## Computed values of band gaps for crystals of space group P3m1

Listed below are 7 crystals of space group P3m1 with their band gaps, as computed with PBEsol in FLEUR. These calculations used structures relaxed in advance with r2SCAN. The mean atomic mass is determined by the formula and requires no calculation.

| crystal | band gap (eV) | mean atomic mass (u) |
|---|---|---|
| Ti3Al2W3C4 | 0.0 | 66.43 |
| AlIn2Bi3 | 0.0 | 147.26 |
| InB2As3 | 0.0 | 60.20 |
| GaB2As3 | 0.1 | 52.68 |
| AlB2As3 | 0.3 | 45.56 |
| Zn3HgS4 | 0.8 | 65.62 |
| SiC | 1.6 | 20.05 |

For AlB2As3 0.3 eV, GaB2As3 0.1 eV, InB2As3 0.0 eV, which differ only in one element taken from successive periods of the same group, the band gap decreases steadily. In general, the band gap is smaller where the mean atomic mass is higher. Zn3HgS4 departs from this tendency: its mean atomic mass is higher than that of GaB2As3 (65.62 u against 52.68 u), yet its band gap is larger (0.8 eV against 0.1 eV). The mean atomic mass of Ti3Al2W3C4 (66.43 u) is close to that of Zn3HgS4 (65.62 u). Their band gap, however, differs clearly, at 0.0 eV and 0.8 eV.